Point defects in crystals that contain iron, calculated outward shift of the neighbours, maximum atomic spin moment and maximum shift of a host atom

Below are outward shift of the neighbours, maximum atomic spin moment and maximum shift of a host atom of 7 point defects in crystals that contain iron. All values were calculated in the unnamed plane-wave code with r2SCAN.

```
crystal,crystal structure,defect,mean outward shift of neighbours (Å),max. spin moment of an atom (μB),max. shift of a host atom (Å)
CaFeSeO,Pnma,"Fe vacancy, cell of 31 atoms",0.27,3.6,0.36
FeSbO4,I-4m2,"Sb vacancy, cell of 35 atoms",0.22,3.8,0.56
BiFeO3,R3c,"Fe vacancy, cell of 29 atoms",0.19,3.7,0.27
Nb2FePtSn2,I-42d,"Nb-on-Fe antisite, cell of 24 atoms",0.11,1.3,0.14
Al3FeCo4,Im-3m,"Co-on-Al antisite, cell of 32 atoms",-0.04,2.9,0.04
BaFe2As2,I4/mmm,"Fe-on-As antisite, cell of 25 atoms",-0.20,2.9,0.55
Al3Fe5,Im-3m,"Fe vacancy (next to 8 Fe), cell of 31 atoms",-0.26,2.9,0.26
```

In most cases a crystal with a larger maximum atomic spin moment also has a larger maximum shift of a host atom. Compared with the Fe-on-As antisite in BaFe2As2, the Fe vacancy in BiFeO3 has the larger maximum atomic spin moment (3.7 μB against 2.9 μB), yet its maximum shift of a host atom of 0.27 Å is smaller than the 0.55 Å of the Fe-on-As antisite in BaFe2As2. Of all entries, the Sb vacancy in FeSbO4 has the largest maximum atomic spin moment and the Nb-on-Fe antisite in Nb2FePtSn2 the smallest maximum atomic spin moment, at 3.8 μB and 1.3 μB.